**Calculated surface energy and mean nearest-neighbour distance for films with (001) faces that contain rhodium**

For 8 films with (001) faces that contain rhodium I calculated the surface energy and mean nearest-neighbour distance with MACE-MPA-0, using MACE 0.3.16, and collected the results below.

| crystal | crystal structure | film | surface energy (J/m²) | mean nearest-neighbour distance (Å) |
|---|---|---|---|---|
| Rh(001) | fcc | 5.7 Å | 2.32 | 2.69 |
| RhGe(001) | Pnma | 12.9 Å | 1.43 | 2.48 |
| RhAs2(001) | P2_1/c | 11.2 Å | 0.95 | 2.43 |
| LaRhSi(001) | P2_13 | 6.3 Å | 1.16 | 2.49 |
| RhSn(001) | P2_13 | 5.1 Å | 0.90 | 2.66 |
| Al3Ni2Rh(001) | C2/m | 12.4 Å | 1.46 | 2.49 |
| RhTe2(001) | Pa-3 | 12.9 Å | 0.47 | 2.65 |
| Fe2CoRh(001) | Cmcm | 4.1 Å | 1.98 | 2.43 |

Surface energy and mean nearest-neighbour distance show no clear connection in this set of crystals. Rh(001) has the highest surface energy in the table at 2.32 J/m², and RhTe2(001) the lowest at 0.47 J/m².